Listed are 7 crystals that contain nitrogen. For each, band gap and effective electron mass were calculated with PBE, using SIESTA. Structure relaxation was carried out with r2SCAN prior to the calculations reported here.

```
crystal     structure  band gap (eV)  electron mass (mₑ)
YScIn2N4         P4mm           0.61                 0.3
AlB2PN2         I-4m2           1.17                 0.4
Si3Ge3N8           C2           3.03                 0.4
Sc4InN5          C2/m           0.71                 0.4
YZrNO2           Pmma           0.90                 0.4
Sc2Al2InN5       C2/m           1.41                 0.5
HfSi5N8           I-4           3.40                 0.8
```

A larger effective electron mass mostly goes with a larger band gap. The tendency does not hold for Sc2Al2InN5 compared with Si3Ge3N8. Although Sc2Al2InN5 has the larger effective electron mass (0.5 mₑ, against 0.4 mₑ for Si3Ge3N8), its band gap of 1.41 eV is smaller than the 3.03 eV of Si3Ge3N8. Crystals that contain indium (3 entries) have a mean band gap of 0.91 eV, the others one of 2.12 eV. Among the crystals listed, band gap is largest for HfSi5N8 and smallest for YScIn2N4, with 3.40 eV and 0.61 eV respectively.